The density of states near the Fermi level and distance to the site's neighbours of 14 point defects in crystals that contain nitrogen were calculated with VASP at the PBEsol level and are collected in the table.

```
crystal	crystal structure	defect	DOS within 0.4 eV of the Fermi level (states/eV per atom)	mean distance to neighbours (Å)
HfTi3CN	Amm2	Zr-doped, cell of 24 atoms	0.58	2.25
ZrMoN2	P-6m2	11.1% Hf	0.52	2.26
WMoN	I4_1md	25% B	0.48	2.13
MoN	P6_3mc	12.5% Se	0.43	2.39
ZrHfTiN3	P3m1	Sn-doped, +3% biaxial strain in the (0001) plane, cell of 24 atoms	0.37	2.23
TaNbN2	P-3m1	16.7% O	0.34	2.29
HfTi3C2N2	P4/mmm	Mo-doped, cell of 32 atoms	0.32	2.20
Hf2Nb2CN3	Pm	8.33% O, −0.75% biaxial strain in the (001) plane	0.30	2.33
NbWCN	Pmma	25% Mo	0.27	2.20
Hf3CN2	P2/m	B-doped, cell of 24 atoms	0.23	2.29
Ta3Nb5N8	P3m1	12.5% O	0.20	2.27
Ga2AsN	P3m1	16.7% O	0.15	2.09
Al2AsN	P3m1	Si-doped, cell of 36 atoms	0.13	2.41
Al3Ga3PN5	P3m1	C-doped, cell of 36 atoms	0.04	1.94
```

We see no obvious link between density of states near the Fermi level and distance to the site's neighbours in this set. Splitting the table, the 3 crystals that contain molybdenum give a mean density of states near the Fermi level of 0.48 states/eV per atom, the remainder 0.27 states/eV per atom.